## Crystals that contain aluminium: calculated volume per atom and density

This table reports calculated volume per atom and density for 14 crystals that contain aluminium. The calculations used LDA in SIESTA 5.4.2. The column for mean atomic mass is derived from the formula and does not depend on the calculations.

```
crystal                volume per atom (Å³)  mean atomic mass (u)  density (g/cm³)
LiAlSi (half-Heusler)                16.839                  20.7             2.04
Ti4AlN3 (P6_3/mmc)                   10.887                  32.6             4.97
YScAlN3 (Imm2)                       11.206                  33.8             5.01
Sc2AlIn2N5 (R-3m)                    10.970                  41.7             6.31
Al3NiCuRu (Cmcm)                     12.540                  50.7             6.71
Al2CoRu (Heusler)                    12.005                  53.5             7.40
Zr4AlN3 (P6_3/mmc)                   13.736                  54.2             6.56
YAlNi (P-62m)                        17.043                  58.2             5.67
GaAlAs2 (I-42d)                      22.462                  61.6             4.56
AlInSbP (P3m1)                       26.597                  73.6             4.60
AlGaIn2As4 (Cm)                      25.122                  78.3             5.17
AlIn2Sb2P (I-4m2)                    29.120                  88.5             5.05
Hf4AlN3 (P6_3/mmc)                   13.068                  97.9            12.44
AlIn2Sb3 (I-4m2)                     31.969                 103.7             5.38
```

In most cases, the volume per atom is larger where the mean atomic mass is higher. The tendency does not hold for Al2CoRu relative to LiAlSi: with 53.5 u against 20.7 u, Al2CoRu has the higher mean atomic mass, but its volume per atom of 12.005 Å³ is smaller than that of LiAlSi, 16.839 Å³. The smallest volume per atom in the table is that of Ti4AlN3 (10.887 Å³), and the largest volume per atom is that of AlIn2Sb3 (31.969 Å³).